# Crystals of space group P6_3mc and their formation energy, minimum optical phonon frequency and volume per atom

Below you'll find the formation energy, minimum optical phonon frequency and volume per atom of 6 crystals of space group P6_3mc. Everything was calculated in GPAW at the PBEsol level.

| crystal | formation energy (eV/atom) | min. optical phonon at Γ (cm⁻¹) | volume per atom (Å³) |
|---|---|---|---|
| TaBC2 | 0.54 | −85.18 | 10.28 |
| AlTlCO | −0.18 | 33.29 | 13.30 |
| TaGaC2 | 0.35 | 54.63 | 13.58 |
| NbBC2 | 0.54 | −97.86 | 10.04 |
| VBC2 | 0.44 | −52.13 | 8.78 |
| TiGeC2 | 0.21 | 78.27 | 12.55 |

The range of minimum optical phonon frequency runs from −97.86 cm⁻¹ for NbBC2 up to 78.27 cm⁻¹ for TiGeC2. Formation energy and minimum optical phonon frequency mostly pull in opposite directions in this table. TaGaC2 and AlTlCO don't follow the trend. The formation energy of TaGaC2 is 0.35 eV/atom, that of AlTlCO −0.18 eV/atom, yet TaGaC2 has the higher minimum optical phonon frequency: 54.63 cm⁻¹ against 33.29 cm⁻¹. If you split off the 3 crystals that contain boron, their average minimum optical phonon frequency is −78.39 cm⁻¹, compared with 55.40 cm⁻¹ for the others. Look at VBC2 −52.13 cm⁻¹, NbBC2 −97.86 cm⁻¹, TaBC2 −85.18 cm⁻¹. One element moves down the group, and minimum optical phonon frequency doesn't move in a single direction.

Look for minus signs in the phonon column. A negative value here stands for an imaginary frequency, and that tells us the structure is not stable as it is.